Collected here are the minimum direct gaps of 9 crystals of two elements, as obtained from PBE0 calculations in VASP 6.6.1. Before these calculations, all structures were relaxed with r2SCAN. The mean atomic mass in the table is not a result of the calculations but follows from the formula.

| crystal | structure | mean atomic mass (u) | minimum direct gap (eV) |
|---|---|---|---|
| CdSe | zinc blende | 95.7 | 2.137 |
| WSe3 | P4/ncc | 105.2 | 1.773 |
| GaAs | zinc blende | 72.3 | 2.035 |
| SiC | R3m | 20.0 | 4.958 |
| Ta2O5 | Pmmn | 63.1 | 5.047 |
| SnC | zinc blende | 65.4 | 2.252 |
| BaSe3 | P-42_1m | 93.6 | 2.719 |
| KCl | rock salt | 37.3 | 7.257 |
| Si7Ge | R3m | 33.7 | 2.683 |

KCl has the largest minimum direct gap in the table, 7.257 eV, and WSe3 the smallest minimum direct gap, 1.773 eV. Where the minimum direct gap is larger, the mean atomic mass is mostly lower. An exception to the tendency is found in Ta2O5 and Si7Ge, where the minimum direct gap is larger for Ta2O5 (5.047 eV versus 2.683 eV) while the mean atomic mass of Ta2O5 is higher (63.1 u versus 33.7 u). Further, the mean atomic mass of BaSe3 (93.6 u) is higher than that of SnC (65.4 u), even though BaSe3 has the larger minimum direct gap of the two, with 2.719 eV against 2.252 eV. For SiC, the minimum direct gap is 4.958 eV and the mean atomic mass is 20.0 u. For Ta2O5, the minimum direct gap is nearly the same at 5.047 eV, while the mean atomic mass is clearly different at 63.1 u.